## Maximum gap near the Fermi level, maximum shift of a host atom, outward shift of the neighbours and defect formation energy for a set of point defects in crystals that contain tellurium

Using VASP 6.6.1 at the PBEsol level, we obtained the maximum gap near the Fermi level, maximum shift of a host atom, outward shift of the neighbours and defect formation energy of 8 point defects in crystals that contain tellurium, as listed below.

| crystal | crystal structure | defect | max. gap near the Fermi level (eV) | max. shift of a host atom (Å) | mean outward shift of neighbours (Å) | defect formation energy (eV) |
|---|---|---|---|---|---|---|
| Cd2TeSe | P-4m2 | Se vacancy, cell of 31 atoms | 1.1 | 0.8 | -0.282 | 2.75 |
| Mg4TeSe3 | Cm | Mg vacancy (site 2 of 4), cell of 31 atoms | 0.9 | 0.7 | -0.344 | 3.83 |
| Zn2BeHgTe4 | Pm | Be vacancy, cell of 31 atoms | 0.9 | 0.2 | -0.021 | 1.46 |
| BiSbTe3 | – | Bi-on-Sb antisite, sheet, cell of 20 atoms | 0.8 | 0.1 | 0.059 | -0.24 |
| ZnCdTe2 | P3m1 | Cd vacancy, cell of 35 atoms | 0.8 | 0.4 | -0.317 | 2.06 |
| BiSbTeSe2 | – | Sb vacancy, sheet, cell of 19 atoms | 0.6 | 0.3 | -0.046 | 2.51 |
| Zn2TeS | R3m | S-on-Te antisite, cell of 28 atoms | 0.5 | 0.2 | -0.221 | -0.98 |
| Bi2Sb2Te5Se | – | Bi vacancy (next to 2 Se and 4 Te), sheet, cell of 19 atoms | 0.2 | 1.8 | -0.295 | 2.42 |

Among the crystals listed, the largest maximum shift of a host atom is found for the Bi vacancy in Bi2Sb2Te5Se, at 1.8 Å, while the Bi-on-Sb antisite in BiSbTe3 has the smallest, at 0.1 Å. Crystals with a larger outward shift of the neighbours tend to have a smaller maximum shift of a host atom. One departure from this trend involves the Se vacancy in Cd2TeSe and the Cd vacancy in ZnCdTe2: although the outward shift of the neighbours of the Se vacancy in Cd2TeSe is larger (-0.282 Å versus -0.317 Å), its maximum shift of a host atom, 0.8 Å, is larger than that of the Cd vacancy in ZnCdTe2, 0.4 Å. A mean maximum shift of a host atom of 0.9 Å is found for the 4 crystals that contain selenium, and one of 0.2 Å for all others. Defect energies are reported for neutral defects, with atoms exchanged with the pure elements.